**Calculated mean nearest-neighbour distance and shear modulus of crystals of space group Cmm2**

Listed below are 8 crystals of space group Cmm2 and their mean nearest-neighbour distance and shear modulus, each computed in UPET with PET-OMat-S.

| crystal | mean nearest-neighbour distance (Å) | shear modulus (GPa) |
|---|---|---|
| Mg3Zn3Cd2Te8 | 2.752 | 15.3 |
| Mg3CdI2N2 | 2.293 | 19.0 |
| Mg3Zn3Cd2Se8 | 2.551 | 19.5 |
| TaCu3Te2S2 | 2.411 | 21.6 |
| Mg3Zn3Cd2S8 | 2.426 | 22.9 |
| Hf2NbFeO8 | 2.027 | 90.6 |
| W2SiGeO8 | 1.888 | 109.7 |
| Fe7CoB4 | 2.142 | 125.3 |

In general, the shear modulus is lower where the mean nearest-neighbour distance is larger. A counterexample is Mg3Zn3Cd2S8, whose mean nearest-neighbour distance (2.426 Å) is larger than that of Mg3CdI2N2 (2.293 Å) but whose shear modulus (22.9 GPa) is higher than the value for Mg3CdI2N2 (19.0 GPa). The shear moduli range from 15.3 GPa for Mg3Zn3Cd2Te8 to 125.3 GPa for Fe7CoB4. In Mg3Zn3Cd2S8 22.9 GPa, Mg3Zn3Cd2Se8 19.5 GPa, Mg3Zn3Cd2Te8 15.3 GPa, where one element is exchanged for successive members of the same group, the shear modulus drops from each compound to the next.